Calculated minimum optical phonon frequency, elastic constant C12, volume per atom and shear modulus for crystals that contain carbon

The table lists the minimum optical phonon frequency, elastic constant C12, volume per atom and shear modulus of 13 crystals that contain carbon, all calculated with PET-MAD-S 1.6 in UPET.

| crystal | min. optical phonon at Γ (cm⁻¹) | C12 (GPa) | volume per atom (Å³) | shear modulus (GPa) |
|---|---|---|---|---|
| TiW2CN2 (P-6m2) | 122 | 158.0 | 10.1 | 196.5 |
| Nb2VCN2 (P3m1) | 157 | 133.8 | 10.4 | 193.7 |
| Hf3TaNb2C6 (P-3m1) | 74 | 120.1 | 11.7 | 173.2 |
| HfTa2Nb2C5 (R-3m) | 80 | 134.2 | 11.4 | 158.2 |
| HfTa2NbC4 (R3m) | 87 | 132.3 | 11.4 | 154.4 |
| Ti4MoC2N3 (R3m) | 82 | 156.9 | 9.9 | 143.0 |
| Hf5CN4 (R-3m) | 75 | 117.5 | 11.8 | 142.5 |
| TiMoC (I-4m2) | 143 | 102.2 | 12.9 | 103.6 |
| NbMoSiC (R3m) | 184 | 144.2 | 13.5 | 85.6 |
| LaRuC (P4/nmm) | 69 | 91.9 | 19.3 | 48.0 |
| Ti2GeSnC2 (P3m1) | 64 | 88.7 | 16.7 | 39.5 |
| In2TeC (R3m) | 61 | 33.3 | 24.8 | 26.7 |
| Ca2Y2P2C (P-6m2) | 69 | 69.2 | 24.7 | 23.0 |

Crystals with a larger volume per atom tend to have a lower elastic constant C12. Not every pair fits, however. Compared with Hf3TaNb2C6, NbMoSiC has the larger volume per atom, 13.5 Å³ against 11.7 Å³, and still its elastic constant C12 of 144.2 GPa is higher than the 120.1 GPa of Hf3TaNb2C6. The elastic constant C12 ranges from 33.3 GPa for In2TeC up to 158.0 GPa for TiW2CN2. The calculations treat all candidates alike, but they do not show whether each can be made, and some of these crystals are purely hypothetical.